This table holds calculated volumes per atom for 9 crystals that contain aluminium. The method was SevenNet-0+D3(BJ), and the program SevenNet 0.13.0. Unlike the other columns, the mean atomic mass was not calculated but derived from the formula.

<table>
<tr><th>crystal</th><th>volume per atom (Å³)</th><th>mean atomic mass (u)</th></tr>
<tr><td>AlCdAsSe (R3m)</td><td>25.0</td><td>73.32</td></tr>
<tr><td>YAlO3 (P3m1)</td><td>11.7</td><td>32.78</td></tr>
<tr><td>AlInO3 (R32)</td><td>10.7</td><td>37.96</td></tr>
<tr><td>AlInAsP (P3m1)</td><td>24.1</td><td>61.92</td></tr>
<tr><td>YAlInN3 (P3m1)</td><td>11.8</td><td>45.45</td></tr>
<tr><td>Al6Sb3As2P (P31m)</td><td>25.2</td><td>59.00</td></tr>
<tr><td>GdAlO3 (P3m1)</td><td>11.9</td><td>46.45</td></tr>
<tr><td>Al4SiSnO10 (Amm2)</td><td>10.2</td><td>25.92</td></tr>
<tr><td>LaLuAl2O6 (Pm)</td><td>12.1</td><td>46.38</td></tr>
</table>

As a tendency, the crystals whose volume per atom is larger also show a higher mean atomic mass. An exception is found in YAlO3 and AlInO3: the volume per atom of YAlO3 is larger (11.7 Å³ against 10.7 Å³), but its mean atomic mass of 32.78 u is lower than the 37.96 u of AlInO3. The largest volume per atom in the table is that of Al6Sb3As2P, at 25.2 Å³, and the smallest is that of Al4SiSnO10, at 10.2 Å³.